For 17 crystals of the NiAs type, we calculated the density of states near the Fermi level, density and lattice parameter a with vdW-DF-C09, using SIESTA. The results are collected in the following table. Unlike the other columns, the mean atomic mass needs no calculation. The formula gives it.

```
crystal	DOS within 0.2 eV of the Fermi level (states/eV per atom)	density (g/cm³)	mean atomic mass (u)	a (Å)
PdBi	0.47	11.60	157.7	4.28
PdTe	0.50	9.01	117.0	4.19
MnTe	0.86	7.02	91.3	4.19
PdSb	0.46	9.16	114.1	4.11
TiSn	0.65	6.32	83.3	3.87
SiGe	0.36	4.56	50.4	3.75
CoSe	1.05	7.83	69.0	3.60
TiGe	0.53	5.66	60.2	3.56
NiS	0.64	5.80	45.4	3.41
TiSe	0.62	6.16	63.4	3.41
TiS	0.54	4.57	40.0	3.22
ZrN	0.27	7.33	52.6	3.17
HfN	0.26	13.88	96.2	3.13
TiN	0.36	5.46	30.9	2.92
MoN	0.81	9.12	55.0	2.90
SiC	0.13	3.88	20.0	2.88
TiSi	0.57	4.26	38.0	2.86
```

Which crystal has the largest lattice parameter a? It is PdBi, at 4.28 Å. The smallest belongs to TiSi, at 2.86 Å. A rough rule holds in this set. A larger lattice parameter a tends to come with a higher mean atomic mass. Treat it as a tendency only. Not every pair follows the trend. For SiGe the lattice parameter a is 3.75 Å and the mean atomic mass is 50.4 u. For HfN they are 3.13 Å and 96.2 u. So SiGe has the larger lattice parameter a, but its mean atomic mass is lower.